# Work function, density of states near the Fermi level and surface energy of films with (100) faces

This table reports calculated work function, density of states near the Fermi level and surface energy for 9 films with (100) faces. The calculations used LDA in Quantum ESPRESSO.

```
crystal        crystal structure    film  work function (eV)  DOS within 0.2 eV of the Fermi level (states/eV per atom)  surface energy (J/m²)
Sc3CoC4(100)                Immm   5.1 Å               4.080                                                       0.84                    2.7
MnGaSn(100)               P4/nmm   6.1 Å               4.764                                                       0.79                    1.3
CoAuPb4(100)                I422  10.3 Å               4.113                                                       0.75                    0.5
LiZrSiP(100)              P4/nmm   5.3 Å               4.323                                                       0.72                    2.2
Sn(100)                 I4_1/amd   8.7 Å               4.466                                                       0.55                    0.6
WMoSi4(100)                 C2/m   7.8 Å               4.604                                                       0.50                    2.7
NaZn2Ga2(100)             I4/mmm   7.9 Å               3.957                                                       0.49                    0.8
Pt2SiGe(100)              Pmn2_1   7.2 Å               5.076                                                       0.40                    1.7
Ag2PdSn(100)                Pmmn   7.0 Å               4.897                                                       0.38                    1.1
```

No clear relation between density of states near the Fermi level and surface energy is apparent in this table. Averaged over the 3 crystals that contain silicon, the surface energy is 2.2 J/m². For the remaining crystals, the mean is 1.2 J/m².